# Mean nearest-neighbour distance and surface energy computed for films that contain cobalt

Listed below are 19 films that contain cobalt together with their mean nearest-neighbour distance and surface energy. All values were obtained from PET-OMat-S calculations performed in UPET.

| crystal | crystal structure | film | mean nearest-neighbour distance (Å) | surface energy (J/m²) |
|---|---|---|---|---|
| TaCo2(10-10) | P6_3/mmc | 4.1 Å | 2.42 | 2.7 |
| Co3Ni2(001) | C2/m | 11.6 Å | 2.43 | 2.6 |
| Fe2Co4Ni(100) | C2/m | 5.0 Å | 2.42 | 2.6 |
| MnFe2Co(010) | Imm2 | 8.1 Å | 2.40 | 2.4 |
| Fe2Co(010) | Fmmm | 4.0 Å | 2.41 | 2.4 |
| YCoC2(010) | Amm2 | 4.5 Å | 1.75 | 2.2 |
| CoCu(11-20) | R-3m | 8.6 Å | 2.41 | 2.0 |
| GaFe2Co3(110) | P4/mmm | 8.0 Å | 2.41 | 2.0 |
| ZrTiCoSi2(100) | I-4m2 | 5.7 Å | 2.46 | 1.9 |
| Co2Cu3(001) | Immm | 18.4 Å | 2.43 | 1.8 |
| TiCo(110) | CsCl type | 16.9 Å | 2.53 | 1.7 |
| EuCo2Si2(101) | I4/mmm | 10.9 Å | 2.37 | 1.7 |
| CoNiSi2(100) | P2_1 | 13.2 Å | 2.28 | 1.7 |
| MnCoNiPd(110) | Pmm2 | 6.4 Å | 2.47 | 1.6 |
| HfCo(110) | CsCl type | 13.4 Å | 2.66 | 1.5 |
| Al6CoNiCu2(11-20) | P3m1 | 6.1 Å | 2.41 | 1.5 |
| MnCoAs(100) | P4/nmm | 3.6 Å | 2.42 | 1.3 |
| Al7Co(010) | C2/m | 5.7 Å | 2.59 | 1.1 |
| CoAuSi4(11-20) | R-3m | 7.8 Å | 2.32 | 1.0 |

HfCo(110) shows the largest mean nearest-neighbour distance in the set, 2.66 Å, while YCoC2(010) shows the smallest, 1.75 Å. In this table, the surface energy and the mean nearest-neighbour distance show no clear relation.